# Calculated band gap and mean nearest-neighbour distance of sheets that contain indium

Calculated values of the band gap and mean nearest-neighbour distance for 11 sheets that contain indium are summarized below. The calculations used MS2 as implemented in GPAW.

```
crystal	band gap (eV)	mean nearest-neighbour distance (Å)
InBiPBr	0.000	2.816
InGeBiTe4	0.185	2.927
ScInTeSe2	0.507	2.756
InSbSe3	0.874	2.752
GaInTe2	1.627	2.673
GaIn3Te4	1.688	2.714
GaIn3Se4	1.972	2.571
GaInSe2	2.027	2.555
GaIn3S4	2.234	2.452
InS	2.306	2.521
Ga3InS4	2.551	2.368
```

Of all entries, Ga3InS4 shows the largest band gap and InBiPBr the smallest, at 2.551 eV and 0.000 eV respectively. Crystals with a larger band gap tend to have a smaller mean nearest-neighbour distance, although the trend is not strict. Compared with InBiPBr, InGeBiTe4 has a larger band gap (0.185 eV versus 0.000 eV) but a mean nearest-neighbour distance that is larger (2.927 Å versus 2.816 Å), contrary to the general tendency. A mean band gap of 2.364 eV is found for the 3 crystals that contain sulfur, compared with 1.110 eV for the rest.